The table lists change in volume per atom and maximum gap near the Fermi level for 15 bromine-doped crystals, calculated with PBE in Quantum ESPRESSO 7.5.

| crystal | crystal structure | defect | change in volume (%) | max. gap near the Fermi level (eV) |
|---|---|---|---|---|
| BaClF | P4/nmm | Br-doped, cell of 24 atoms | 1.174 | 5.3 |
| RbI | rock salt | Br-doped, cell of 32 atoms | -1.079 | 3.8 |
| GeO2 | P3_121 | Br-doped, cell of 27 atoms | 9.679 | 2.5 |
| ZnS | wurtzite | Br-doped, cell of 36 atoms | 2.947 | 1.9 |
| MgCd3S4 | P-43m | Br-doped, cell of 32 atoms | 2.720 | 1.5 |
| MgZnO2 | P3m1 | Br-doped, cell of 32 atoms | 6.211 | 1.3 |
| Zn3Se2S | P3m1 | Br-doped, cell of 24 atoms | 3.294 | 1.2 |
| SnS2 | Fd-3m | Br-doped, cell of 24 atoms | 1.864 | 1.0 |
| CdS | wurtzite | Br-doped, cell of 36 atoms | 2.433 | 1.0 |
| AgCl | rock salt | Br-doped, cell of 32 atoms | 0.839 | 0.9 |
| Al2CS | R3m | Br-doped, cell of 28 atoms | 1.539 | 0.8 |
| Cd2SeS | P-4m2 | Br-doped, cell of 32 atoms | 2.050 | 0.6 |
| Cd4Se3S | P-43m | Br-doped, cell of 32 atoms | 2.814 | 0.6 |
| Zn3Cd2SeS4 | R3m | Br-doped, cell of 30 atoms | 3.423 | 0.5 |
| MgCd2Te2Se | P3m1 | Br-doped, cell of 24 atoms | 2.900 | 0.4 |

Br-doped RbI has the smallest change in volume per atom in the table, at -1.079 %. The largest change in volume per atom, 9.679 %, is found for Br-doped GeO2. Between maximum gap near the Fermi level and change in volume per atom there is no evident correlation here.